Table of calculated net spin moment per atom and density of states near the Fermi level for films that contain nickel

For 11 films that contain nickel, the net spin moment per atom and density of states near the Fermi level were calculated with PBE. The calculations were performed with FLEUR, and the results are collected in the table. The structures used here were obtained from a previous relaxation with LDA.

| crystal | crystal structure | film | net moment per atom (μB) | DOS within 0.2 eV of the Fermi level (states/eV per atom) |
|---|---|---|---|---|
| Fe4Ni3Ru2(10-10) | – | 10 Å, Ru at the surface | 1.254 | 1.41 |
| NiPd(0001) | – | 8 Å, Pd at the surface | 0.427 | 1.28 |
| FeCoNi(100) | – | 12 Å, Co at the surface | 1.451 | 1.20 |
| Fe2Ni(10-10) | – | 10 Å, Fe at the surface | 1.847 | 1.15 |
| NiCu(0001) | – | 8 Å, Cu at the surface | 0.215 | 1.15 |
| FeNi(0001) | – | 8 Å, Fe at the surface | 1.491 | 1.10 |
| FeNi2Pt(110) | Pmmm | 8.3 Å | 1.125 | 1.07 |
| Fe2CoNi2Pt(100) | – | 12 Å, Pt at the surface | 1.282 | 1.06 |
| Al2Fe4Ni3(10-10) | – | 10 Å, Al at the surface | 1.075 | 0.96 |
| Fe2CoNi(110) | P4/mmm | 8.1 Å | 1.966 | 0.80 |
| MnAl2Ni(110) | P4/mmm | 3.9 Å | 0.614 | 0.69 |

No clear relation between the density of states near the Fermi level and the net spin moment per atom is apparent in this table.